Listed below are 6 point defects in crystals that contain tellurium together with their substitution energy and maximum atomic spin moment. The values come from PBE calculations performed in GPAW 26.7.0.

| crystal | crystal structure | defect | substitution energy (eV) | max. spin moment of an atom (μB) |
|---|---|---|---|---|
| MnPTe3 | – | Ge-doped, sheet, cell of 30 atoms | -0.6 | 3.767 |
| CoTe2 | Pnnm | Cu-doped, cell of 24 atoms | 0.5 | 0.001 |
| PtTe2 | – | Bi-doped, sheet, cell of 36 atoms | 1.6 | 0.056 |
| KBiTe2 | R-3m | P-doped, −0.8% biaxial strain in the (0001) plane, cell of 28 atoms | 1.9 | 0.052 |
| MgTe | wurtzite | Bi-doped, −0.5% biaxial strain in the (0001) plane, cell of 36 atoms | 2.7 | 0.201 |
| Al2TeSe | – | Sn-doped, sheet, cell of 36 atoms | 1.4 | 0.036 |

Comparing the substitution energy with the maximum atomic spin moment across the table reveals no consistent pattern.